We report calculated shear modulus, density and elastic constant C13 for 12 crystals of space group P3m1. Calculations used PBEsol in the unnamed plane-wave code.

```
crystal     shear modulus (GPa)  density (g/cm³)  C13 (GPa)
Zn3CdTe3Se                   20              5.7       30.2
CuAgRhIr                     82             13.8      128.4
MgGeAsN                      34              4.3       26.7
Al2GaB3As6                   57              4.7       39.9
Sn2PbSe2S                    32              6.7       43.9
In6AsPN4                     37              6.3       64.7
TiMo2SiC4                    54              5.4      176.6
GaIn5SbP5                    29              4.9       34.4
Zn3Te2Se                     25              5.6       31.7
HfTa2SiC4                    64              9.6      151.8
AlIn2Sb2P                    25              5.0       29.6
Al6GaBAs8                    39              4.0       37.6
```

CuAgRhIr has the highest shear modulus in the table (82 GPa), and Zn3CdTe3Se has the lowest shear modulus (20 GPa). The data show a general trend of shear modulus rising with elastic constant C13.

Compared with MgGeAsN, Zn3Te2Se has a higher elastic constant C13 (31.7 GPa against 26.7 GPa), while its shear modulus is lower (25 GPa against 34 GPa). Another exception concerns Sn2PbSe2S and Al6GaBAs8. Although Sn2PbSe2S has the higher elastic constant C13 of the two (43.9 GPa against 37.6 GPa), the shear modulus of Sn2PbSe2S is lower (32 GPa against 39 GPa). For the subset of 3 crystals that contain selenium, the mean shear modulus is 26 GPa. For the remaining crystals it is 47 GPa.